### Overview of substitution energy and density of states near the Fermi level for carbon-doped crystals

I've put the substitution energy and density of states near the Fermi level of 13 carbon-doped crystals into the table below. The figures come from PBEsol calculations run in GPAW.

| crystal | crystal structure | defect | substitution energy (eV) | DOS within 0.4 eV of the Fermi level (states/eV per atom) |
|---|---|---|---|---|
| Mn6Ni16P7 | Fm-3m | C-doped, cell of 29 atoms | 2.77 | 0.6 |
| SiSn7 | P-43m | C-doped, cell of 32 atoms | 2.66 | 0.1 |
| In3AsPN | P3m1 | C-doped, cell of 24 atoms | 2.44 | 0.1 |
| Ti2InN3 | P-3m1 | C-doped, cell of 24 atoms | 2.07 | 0.3 |
| RuB2 | Pmmn | C-doped, cell of 24 atoms | 1.97 | 0.3 |
| TaNb3N4 | Cm | C-doped, cell of 24 atoms | 1.93 | 0.3 |
| Rh6Sn5B2 | P-62m | C-doped, cell of 26 atoms | 1.73 | 0.3 |
| ZrHfTiN3 | Imm2 | C-doped, cell of 30 atoms | 1.70 | 0.4 |
| ZrHfN2 | P4/nmm | C-doped, cell of 32 atoms | 1.45 | 0.3 |
| ScRh3B | Pm-3m | C-doped, cell of 35 atoms | 0.95 | 0.5 |
| YSc3B8 | P6/mmm | C-doped, cell of 24 atoms | 0.41 | 0.3 |
| WN | WC type | C-doped, cell of 36 atoms | -0.36 | 0.5 |
| B4PN3 | Pmm2 | C-doped, cell of 32 atoms | -1.95 | 0.0 |

Of all the crystals here, C-doped Mn6Ni16P7 has the highest substitution energy (2.77 eV) and C-doped B4PN3 the lowest (-1.95 eV). As far as this table goes, knowing the density of states near the Fermi level of a crystal tells you little about its substitution energy. Averaged over the 5 crystals that contain boron, the substitution energy is 0.62 eV. For the others it is 1.83 eV.

For clarity, the defects are neutral and their energies assume atoms are exchanged with the pure elements.